This table collects our r2SCAN results for the band gap, effective electron mass, effective hole mass and volume per atom of 13 crystals that contain aluminium. We run all calculations in VASP 6.6.1.

| crystal | structure | band gap (eV) | electron mass (mₑ) | hole mass (mₑ) | volume per atom (Å³) |
|---|---|---|---|---|---|
| Mg3Al2S6 | R3 | 3.65 | 0.33 | 2.116 | 22.9 |
| LaAl2BiO6 | Imm2 | 3.83 | 0.38 | 1.399 | 11.0 |
| La2LuAl3O9 | Cmmm | 3.84 | 0.53 | 0.880 | 10.5 |
| Sc2Al3InN6 | P-3m1 | 1.62 | 0.51 | 0.654 | 10.0 |
| AlGa3Ag4S8 | C2 | 1.75 | 0.20 | 0.626 | 21.4 |
| Li2AlInSe4 | I-4 | 2.74 | 0.30 | 0.583 | 24.7 |
| YAl4N5 | I4/m | 2.99 | 0.40 | 0.471 | 9.7 |
| AlP | wurtzite | 2.30 | 0.32 | 0.462 | 20.5 |
| Al5SbAs2P2 | R3m | 0.59 | 0.33 | 0.293 | 23.1 |
| Al2Ga4As5P | P1 | 1.50 | 0.18 | 0.235 | 22.4 |
| Al2Ga2InAs5 | Cm | 1.28 | 0.08 | 0.184 | 23.8 |
| AlGaIn4Sb2P4 | Cm | 0.88 | 0.08 | 0.149 | 26.6 |
| AlGaInSb3 | P1 | 0.73 | 0.07 | 0.124 | 31.0 |

In most cases, a larger volume per atom goes with a smaller effective electron mass. The tendency does not hold for Al5SbAs2P2 and AlGa3Ag4S8. Although Al5SbAs2P2 has the larger volume per atom of the two, 23.1 Å³ against 21.4 Å³, its effective electron mass of 0.33 mₑ is larger than the 0.20 mₑ of AlGa3Ag4S8. Likewise, La2LuAl3O9 shows the larger volume per atom (10.5 Å³, compared with 9.7 Å³ for YAl4N5), while its effective electron mass is larger: 0.53 mₑ against 0.40 mₑ for YAl4N5.